Computed surface energy and mean nearest-neighbour distance of films with (11-20) faces

The table below lists the surface energy and mean nearest-neighbour distance of 15 films with (11-20) faces, calculated with PET-MAD-S 1.6+D3(BJ) in UPET 0.3.1.

| crystal | crystal structure | film | surface energy (J/m²) | mean nearest-neighbour distance (Å) |
|---|---|---|---|---|
| ZnHgTeSe(11-20) | R3m | 6.4 Å | 0.3 | 2.5393 |
| Al4SbAs3(11-20) | R3m | 6.2 Å | 0.9 | 2.4563 |
| CdZnS2(11-20) | P3m1 | 5.9 Å | 0.6 | 2.3281 |
| GaInSb2(11-20) | P3m1 | 4.5 Å | 0.5 | 2.6510 |
| YAlN2(11-20) | R-3m | 4.8 Å | 2.6 | 2.0506 |
| Ga2AsP(11-20) | P3m1 | 5.9 Å | 0.9 | 2.3506 |
| ZnInAsSe(11-20) | R3m | 16.7 Å | 0.6 | 2.4707 |
| CdSiN2(11-20) | R3m | 6.3 Å | 0.8 | 1.8039 |
| In5As3P2(11-20) | R3m | 4.3 Å | 0.6 | 2.5372 |
| Na2PdC2(11-20) | P-3m1 | 6.7 Å | 0.6 | 1.8930 |
| ZnSiN2(11-20) | R3m | 7.6 Å | 1.5 | 1.7504 |
| BiSb(11-20) | R3m | 8.8 Å | 0.5 | 2.9613 |
| SrPbF4(11-20) | R-3m | 4.2 Å | 0.5 | 2.3241 |
| Al2InSb3(11-20) | P3m1 | 4.5 Å | 0.6 | 2.6475 |
| Ag2IBr(11-20) | R3m | 6.7 Å | 0.2 | 2.6796 |

Sorting the table by surface energy shows the mean nearest-neighbour distance changing in the opposite direction in most cases, if not in all. Not every pair follows it, however. For Al4SbAs3(11-20) the surface energy is 0.9 J/m² and for Na2PdC2(11-20) it is 0.6 J/m², so Al4SbAs3(11-20) has the higher surface energy, but its mean nearest-neighbour distance of 2.4563 Å is larger than the 1.8930 Å found for Na2PdC2(11-20). The largest mean nearest-neighbour distance in the set belongs to BiSb(11-20) (2.9613 Å), and the smallest belongs to ZnSiN2(11-20) (1.7504 Å).